The work function and density of states near the Fermi level given here for 10 films with (0001) faces are results of PBEsol calculations run in Quantum ESPRESSO. All crystal structures had previously been relaxed using PBE.

```
crystal          crystal structure                              film  work function (eV)  DOS within 0.2 eV of the Fermi level (states/eV per atom)
Sn3H(0001)                       –  12 Å, H-capped, H at the surface               4.523                                                      0.030
Ga3Ni2(0001)                 P-3m1                            14.8 Å               4.528                                                      0.287
Ti(0001)                    P6/mmm                             7.5 Å               3.763                                                      1.615
TaSi2(0001)                 P6_222                            11.0 Å               4.284                                                      0.737
Fe2Ni2W(0001)                    –             8 Å, W at the surface               3.795                                                      1.180
Ru(0001)                       hcp                             4.3 Å               5.129                                                      1.381
Mg3Mn3Ir2(0001)                  –            8 Å, Mg at the surface               4.228                                                      1.011
Tl(0001)                       hcp                             5.6 Å               3.810                                                      0.936
Pd(0001)                       hcp                            13.9 Å               5.422                                                      2.411
Ag2Au(0001)              CdI2 type                            14.5 Å               4.713                                                      0.296
```

The table shows no clear relation between the density of states near the Fermi level and the work function. Pd(0001) has the largest work function in the set, 5.422 eV, while Ti(0001) has the smallest work function, 3.763 eV.